We calculated the substitution energy and change in volume per atom of 10 point defects in crystals that contain antimony. The calculations used PET-OMAD-S and were run in UPET.

\begin{tabular}{lrrrr}
\hline
crystal & crystal structure & defect & substitution energy (eV) & change in volume (\%) \\
\hline
AlGa3Sb4 & P-43m & Zn-doped, cell of 32 atoms & 0.369 & -0.4 \\
PdSb & NiAs type & Cd-doped, cell of 32 atoms & 0.247 & -0.4 \\
AlIn4Sb4As & R3m & Hg-doped, cell of 30 atoms & 0.693 & -0.3 \\
In2SbP & R3m & Mg-doped, cell of 28 atoms & -0.027 & -0.8 \\
LiSb & P4/mmm & Ga-doped, cell of 32 atoms & 1.261 & 0.9 \\
ScPd6Sb & P4/mmm & Ga-doped, cell of 32 atoms & -0.317 & -1.1 \\
K2AgBiSb2 & P-4m2 & Pb-doped, cell of 24 atoms & -0.135 & -0.4 \\
In4SbAs3 & P-43m & Sn-doped, cell of 32 atoms & 0.775 & 0.2 \\
AlGaSbAs & R3m & Pb-doped, cell of 28 atoms & 1.267 & 2.7 \\
K2NbSbO6 & Fm-3m & Sn-doped, cell of 40 atoms & 5.552 & 0.5 \\
\hline
\end{tabular}

Pb-doped AlGaSbAs has the largest change in volume per atom in the table, 2.7 %. Ga-doped ScPd6Sb has the smallest, -1.1 %. In general, a larger change in volume per atom goes with a higher substitution energy. An exception to the trend: Ga-doped LiSb has a larger change in volume per atom than Sn-doped K2NbSbO6 (0.9 % against 0.5 %), but a lower substitution energy (1.261 eV against 5.552 eV). The mean change in volume per atom is 0.9 % for the 3 crystals that contain arsenic, and -0.2 % for the others. The defect energies are for neutral defects. Atoms are exchanged with the pure elements.